Below are the surface energy and mean nearest-neighbour distance for 9 films that contain cobalt, calculated with SevenNet-l3i5 as implemented in SevenNet.

| crystal | crystal structure | film | surface energy (J/m²) | mean nearest-neighbour distance (Å) |
|---|---|---|---|---|
| Al4CoNiRu2(100) | I4/mmm | 10.4 Å | 1.943 | 2.484 |
| CaCo2P2(100) | I4/mmm | 3.8 Å | 1.321 | 2.305 |
| LiCoO2(11-20) | R-3m | 8.4 Å | 1.264 | 1.922 |
| NbCo3(111) | Cu3Au type | 10.3 Å | 1.745 | 2.539 |
| CoNiIrSi6(100) | I4mm | 3.8 Å | 1.371 | 2.287 |
| MnAlCoCu(110) | P4mm | 4.2 Å | 1.449 | 2.386 |
| CoIrSiGe(001) | P2_1 | 4.8 Å | 1.437 | 2.322 |
| CoRuSiGe(100) | P2_1 | 9.3 Å | 1.375 | 2.379 |
| Co4Ni2Rh(11-20) | R3m | 3.8 Å | 2.278 | 2.321 |

As a rough rule in this table, the surface energy is higher for crystals whose mean nearest-neighbour distance is larger, although not every pair follows it. One pair that goes against the trend is MnAlCoCu(110) and Co4Ni2Rh(11-20). The mean nearest-neighbour distance is 2.386 Å for MnAlCoCu(110) and 2.321 Å for Co4Ni2Rh(11-20), while the surface energy is 1.449 J/m² and 2.278 J/m², so the surface energy of MnAlCoCu(110) is lower despite its larger mean nearest-neighbour distance. Looking at the surface energy, the extremes are Co4Ni2Rh(11-20) at 2.278 J/m² and LiCoO2(11-20) at 1.264 J/m².